### Elastic constant C44, elastic constant C12 and volume per atom of crystals of space group I4/mmm

Using Quantum ESPRESSO and PBEsol, the elastic constant C44, elastic constant C12 and volume per atom were calculated for 9 crystals of space group I4/mmm, as listed in the table below.

```
crystal   C44 (GPa)  C12 (GPa)  volume per atom (Å³)
Rb2MgF4       14.90       28.7                16.117
Nb7Mo         15.75      207.7                17.193
Sc4AlN5      176.01       77.8                10.669
NbPd3        124.35      201.0                14.996
Al3Mo2       101.83      150.5                15.085
NbW2         111.98      179.9                16.193
SrRh2P2       26.03       83.7                17.830
YRu2Si2       76.17      119.8                16.242
SrAg2Si2      57.16       34.5                19.538
```

As a rule, the volume per atom goes down as the elastic constant C44 goes up, though not in every case. It does not hold for SrAg2Si2 and Rb2MgF4. Here the crystal with the higher elastic constant C44, SrAg2Si2 (57.16 GPa against 14.90 GPa), is also the one whose volume per atom is larger (19.538 Å³ against 16.117 Å³). The elastic constant C44 ranges from 14.90 GPa for Rb2MgF4 up to 176.01 GPa for Sc4AlN5.